**The degree of spin polarisation near the Fermi level and net spin moment per atom of crystals of space group P3m1 that contain selenium from calculations**

We use CP2K with PBE to calculate the degree of spin polarisation near the Fermi level and net spin moment per atom of 8 crystals of space group P3m1 that contain selenium. The table shows the results. We first relax all structures with rev-vdW-DF2 and then carry out the calculations on them. The column for mean atomic mass needs no calculation, since the formula alone determines it.

| crystal | degree of spin polarisation (%) | mean atomic mass (u) | net moment per atom (μB) |
|---|---|---|---|
| ZrReSnSe6 | 40.5 | 96.7 | 0.11 |
| TiVSnSe6 | 48.4 | 76.8 | 0.12 |
| HfVSnSe6 | 66.3 | 91.3 | 0.13 |
| ZrVSnSe6 | 62.4 | 81.6 | 0.13 |
| VPtSnSe6 | 70.3 | 93.2 | 0.14 |
| VWTe2Se2 | 51.4 | 108.0 | 0.15 |
| VSnTe3Se | 2.8 | 105.2 | 0.17 |
| Cr2PtTe4Se2 | 36.3 | 107.5 | 0.58 |

The net spin moment per atom ranges from 0.11 μB for ZrReSnSe6 up to 0.58 μB for Cr2PtTe4Se2. As a rule, the table shows a larger net spin moment per atom for crystals whose mean atomic mass is higher. ZrReSnSe6 does not follow this trend. Its mean atomic mass is higher than that of ZrVSnSe6 (96.7 u against 81.6 u), but its net spin moment per atom is smaller (0.11 μB against 0.13 μB). VWTe2Se2 and Cr2PtTe4Se2 have nearly the same mean atomic mass (108.0 u and 107.5 u), but their net spin moments per atom differ clearly (0.15 μB and 0.58 μB). The 3 crystals that contain tellurium have a mean net spin moment per atom of 0.30 μB, while the others average 0.13 μB. The calculations leave open whether each crystal can be made. Some of them are known only on paper.